Crystals that contain titanium: calculated mean nearest-neighbour distance, shear modulus and bulk modulus

Below are calculated values of the mean nearest-neighbour distance, shear modulus and bulk modulus for 13 crystals that contain titanium. The method is PET-OMat-S, and the program is UPET.

| crystal | structure | mean nearest-neighbour distance (Å) | shear modulus (GPa) | bulk modulus (GPa) |
|---|---|---|---|---|
| ZrTiAg | P4/nmm | 2.872 | 32.5 | 98 |
| Ti5Al10Mo | P4mm | 2.749 | 68.8 | 112 |
| Ba2ZrTiO6 | Amm2 | 2.144 | 77.5 | 121 |
| TiNbGe4 | F222 | 2.654 | 83.7 | 125 |
| Ti3Mn3InP | Amm2 | 2.517 | 53.8 | 132 |
| Hf2Ti2VSi3 | Pm | 2.555 | 64.0 | 139 |
| Zr2TiMoSi8 | P2 | 2.559 | 101.2 | 141 |
| Ti2V3Mo3 | Pmm2 | 2.612 | 38.7 | 175 |
| Ti2VFe3 | P-3m1 | 2.505 | 73.3 | 188 |
| TiTaCo6 | P4/mmm | 2.533 | 105.9 | 209 |
| TiTa2Co9 | Cmmm | 2.536 | 112.3 | 220 |
| TiV3O8 | Pmmm | 1.936 | 105.2 | 224 |
| ZrTi5N6 | C2/m | 2.105 | 146.7 | 258 |

The mean nearest-neighbour distance of ZrTiAg is 2.872 Å, the largest in the table. The mean nearest-neighbour distance of TiV3O8 is 1.936 Å, the smallest. In most cases, a larger mean nearest-neighbour distance goes with a lower bulk modulus.

Compare Ti2V3Mo3 with Ba2ZrTiO6. The mean nearest-neighbour distance is larger for Ti2V3Mo3 (2.612 Å) than for Ba2ZrTiO6 (2.144 Å). Still, the bulk modulus of Ti2V3Mo3 is higher, at 175 GPa against 121 GPa. Compare Ti3Mn3InP with TiTa2Co9. Their values of mean nearest-neighbour distance are close, at 2.517 Å and 2.536 Å. Their values of bulk modulus are not: 132 GPa and 220 GPa.

These calculations do not show whether all of these crystals can be made. Some exist only on paper.